The volume per atom, formation energy and density of crystals that contain titanium

Here we look at 10 crystals that contain titanium. For each one, the table gives the volume per atom, formation energy and density as calculated with WC using SIESTA.

| crystal | volume per atom (Å³) | formation energy (eV/atom) | density (g/cm³) |
|---|---|---|---|
| Sr2HfTiO6 (I4/m) | 12.6 | -3.58 | 6.55 |
| Ba2TiPbO6 (P4/mmm) | 14.3 | -2.56 | 7.29 |
| Na2TiMoO6 (P4/mmm) | 11.5 | -2.48 | 4.13 |
| Ti2GeSnO8 (Cmm2) | 10.8 | -2.45 | 5.34 |
| BaTiS3 (P4mm) | 21.7 | -1.92 | 4.30 |
| KTiS2 (P-3m1) | 20.0 | -1.57 | 3.13 |
| Ti4Sn2CN (P-3m1) | 14.5 | -1.08 | 6.49 |
| TiNiSi (Pnma) | 12.9 | -0.91 | 5.78 |
| TiVC2 (R-3m) | 9.4 | -0.79 | 5.44 |
| Hf3Ti3C4 (P3m1) | 13.7 | -0.79 | 8.82 |

It is worth checking whether formation energy and density are related. For these crystals, no clear link can be seen.